For 10 crystals of four elements, the density of states near the Fermi level, mean nearest-neighbour distance and density given below were calculated with PBE in GPAW 26.7.0. The mean atomic mass is not a calculated result but follows directly from the chemical formula.

| crystal | structure | DOS within 0.2 eV of the Fermi level (states/eV per atom) | mean atomic mass (u) | mean nearest-neighbour distance (Å) | density (g/cm³) |
|---|---|---|---|---|---|
| SrHfNi2Sb2 | R3m | 0.255 | 104.5 | 2.6323 | 7.722 |
| Ca4Cu2PbBi | R-3m | 0.285 | 87.9 | 3.1608 | 5.455 |
| Li4Mg2GaAu | R3m | 0.316 | 42.9 | 2.8000 | 4.131 |
| HfTiSiC | Pmc2_1 | 0.324 | 66.6 | 2.2499 | 8.308 |
| Co2PdPtGe4 | Pm | 0.330 | 88.7 | 2.4210 | 9.810 |
| ZrAlSiC | R3m | 0.415 | 39.6 | 2.3237 | 4.467 |
| Al4CoAgRu2 | R-3m | 0.424 | 59.6 | 2.5150 | 7.240 |
| ZrSiSnC | P3m1 | 0.541 | 62.5 | 2.1472 | 5.390 |
| HfVCN | P4/mmm | 0.669 | 63.9 | 2.1662 | 9.780 |
| NbVSiC | P4/mmm | 0.670 | 46.0 | 2.3112 | 5.854 |

The smallest mean nearest-neighbour distance, 2.1472 Å, belongs to ZrSiSnC, and the largest, 3.1608 Å, to Ca4Cu2PbBi. Crystals with a larger mean nearest-neighbour distance tend to have a lower density of states near the Fermi level.

Al4CoAgRu2 is an exception: its mean nearest-neighbour distance is larger than that of HfTiSiC (2.5150 Å against 2.2499 Å), yet its density of states near the Fermi level is higher (0.424 states/eV per atom against 0.324 states/eV per atom). Another counterexample concerns NbVSiC and ZrSiSnC. Although NbVSiC has the larger mean nearest-neighbour distance of the two (2.3112 Å versus 2.1472 Å), its density of states near the Fermi level is higher (0.670 states/eV per atom versus 0.541 states/eV per atom). The mean nearest-neighbour distance is 2.3237 Å for ZrAlSiC and 2.3112 Å for NbVSiC, nearly equal, whereas the density of states near the Fermi level is clearly different at 0.415 states/eV per atom and 0.670 states/eV per atom respectively.